We calculated the transverse speed of sound and elastic constant C12 of 10 crystals that contain gallium with MACE-MPA-0 in MACE, and the table summarizes the results.

```
crystal,structure,transverse speed of sound (km/s),C12 (GPa)
GaIn6P7,R3,2.6,49.6
YGaO3,R32,3.3,128.4
GaTe,rock salt,1.9,29.2
AlGaW4C2,P-6m2,2.6,153.5
AlGa2As2N,P3m1,2.6,55.0
Ga2CdO4,R3m,2.5,102.6
GaAs,zinc blende,2.6,50.9
Zn2AlGa3O8,R-3m,3.7,121.1
Ga4BSb2As3,R3m,2.4,41.0
LaAl2GaO6,R3,3.8,141.6
```

Of all the crystals listed, LaAl2GaO6 has the highest transverse speed of sound, at 3.8 km/s. The lowest value belongs to GaTe, at 1.9 km/s. Crystals with a higher elastic constant C12 mostly have a higher transverse speed of sound as well, though this is a tendency and not a strict rule. AlGaW4C2 and Zn2AlGa3O8 go against this trend. AlGaW4C2 has the higher elastic constant C12 of the two (153.5 GPa against 121.1 GPa), yet its transverse speed of sound (2.6 km/s) is lower than that of Zn2AlGa3O8 (3.7 km/s).